Values of work function, density of states near the Fermi level and mean nearest-neighbour distance were computed with PBEsol in GPAW for 10 films that contain copper. They are listed below.

| crystal | crystal structure | film | work function (eV) | DOS within 0.2 eV of the Fermi level (states/eV per atom) | mean nearest-neighbour distance (Å) |
|---|---|---|---|---|---|
| Al2CoCu(100) | Pmn2_1 | 8.3 Å | 4.7 | 0.380 | 2.4188 |
| Al5Ga2Cu7(11-20) | – | 10 Å, Ga at the surface | 4.3 | 0.310 | 2.4822 |
| Ti2Cu(100) | I4/mmm | 4.3 Å | 3.8 | 1.571 | 2.5920 |
| Al4CuAu(100) | I422 | 6.1 Å | 4.6 | 0.463 | 2.5013 |
| Al2NiCu(110) | P4/mmm | 8.2 Å | 4.8 | 0.367 | 2.4665 |
| Ga2Cu(110) | antifluorite | 10.2 Å | 4.5 | 0.329 | 2.4876 |
| Al4Cu(001) | I4/m | 7.9 Å | 4.3 | 0.306 | 2.6132 |
| CuS2(001) | Pa-3 | 8.6 Å | 5.2 | 0.570 | 2.1511 |
| CuAu3Sn4(100) | C2/m | 16.1 Å | 4.6 | 0.439 | 2.6725 |
| CuW(100) | P4/nmm | 7.9 Å | 4.1 | 0.869 | 2.4990 |

With 1.571 states/eV per atom, Ti2Cu(100) has the highest density of states near the Fermi level in the table, while Al4Cu(001) has the lowest, 0.306 states/eV per atom. No clear relation between the work function and the density of states near the Fermi level can be seen in this table. Separating the 5 crystals that contain aluminium from the others gives mean densities of states near the Fermi level of 0.365 states/eV per atom and 0.756 states/eV per atom, respectively.